Calculated Fermi velocity and degree of spin polarisation near the Fermi level: crystals that contain copper

Here 12 crystals that contain copper are listed with Fermi velocity and degree of spin polarisation near the Fermi level. These values were calculated in the unnamed code with r2SCAN.

```
crystal      structure  mean Fermi velocity (×10⁵ m/s)  degree of spin polarisation (%)
Nb2CoCu         P4/mmm                           4.308                              5.9
CuAgRhRu         F-43m                           3.706                             53.5
MnCuSb    half-Heusler                           6.306                              3.5
MnAlCu2        Heusler                           8.379                             10.3
AlCu2Mo          F-43m                           4.279                             12.9
CoCu3       Cu3Au type                           5.102                             41.0
ZnCuO2           P-4m2                           2.326                             92.7
TiCu         NiAs type                           2.242                             32.5
TmInCu2        Heusler                           1.296                             82.7
ZnCuO2           P-6m2                           3.561                             59.0
Cu2PtRh         P4/mmm                           3.155                             66.8
Al2CoCu         P4/mmm                           7.255                             11.1
```

The Fermi velocity and the degree of spin polarisation near the Fermi level tend to move in opposite directions in this table. The tendency fails for ZnCuO2 (P-6m2) and TiCu. The Fermi velocity is 3.561 ×10⁵ m/s for ZnCuO2 (P-6m2) and 2.242 ×10⁵ m/s for TiCu. The degree of spin polarisation near the Fermi level is 59.0 % for ZnCuO2 (P-6m2) and 32.5 % for TiCu, so that of ZnCuO2 (P-6m2) is higher.

The degree of spin polarisation near the Fermi level is highest for ZnCuO2 (P-4m2) (92.7 %). It is lowest for MnCuSb (3.5 %). In the table, 3 crystals contain aluminium. Their mean degree of spin polarisation near the Fermi level is 11.4 %, against 48.6 % for the rest.